### Crystals with the hcp structure, calculated volume per atom and density

The volume per atom and density shown here for 6 crystals with the hcp structure are calculated values. VASP 6.6.1 was used, with LDA as the method.

```
crystal  volume per atom (Å³)  density (g/cm³)
Na                       33.3             1.15
I                        33.4             6.31
Sb                       25.8             7.85
Tl                       27.3            12.42
Ru                       13.1            12.79
Re                       14.3            21.56
```

The volume per atom of I, 33.4 Å³, is the largest value in the table. At the other end, 13.1 Å³ is obtained for Ru. When the crystals are compared by volume per atom, those with the larger values are mostly found to have a lower density. An exception is found for I and Na: the volume per atom of I is larger (33.4 Å³ against 33.3 Å³), yet its density is higher (6.31 g/cm³ against 1.15 g/cm³). I is denser than Na even though its volume per atom is larger. This is because its atoms are heavier on average, with a mean atomic mass of 127 u against 23 u. Since density is the mean atomic mass divided by the volume per atom, the heavier atoms outweigh the larger volume.